Table 1 lists the density, net spin moment per atom and mean nearest-neighbour distance of 6 crystals of three elements, calculated at the PBEsol level with GPAW. The column of mean atomic masses follows from the composition alone and required no calculation.

```
crystal	density (g/cm³)	net moment per atom (μB)	mean atomic mass (u)	mean nearest-neighbour distance (Å)
VPtTe4 (P2/m)	8.46	0.264	126.1	2.682
Ir2Pb2O5 (P4/mmm)	11.88	0.168	97.6	2.140
TaNbCo4 (F-43m)	11.49	0.118	84.9	2.485
TiCo8Mo3 (P-4m2)	9.53	0.314	67.3	2.433
NbCrN2 (P4/mmm)	7.45	0.557	43.2	2.109
AlFe3B (Pm-3m)	6.27	0.815	41.1	2.052
```

Across the table, mean nearest-neighbour distance and mean atomic mass broadly rise together. One departure from this trend involves TaNbCo4 and Ir2Pb2O5: although the mean nearest-neighbour distance of TaNbCo4 is larger (2.485 Å versus 2.140 Å), its mean atomic mass, 84.9 u, is lower than that of Ir2Pb2O5, 97.6 u. Of all entries, VPtTe4 has the largest mean nearest-neighbour distance (2.682 Å) and AlFe3B the smallest (2.052 Å).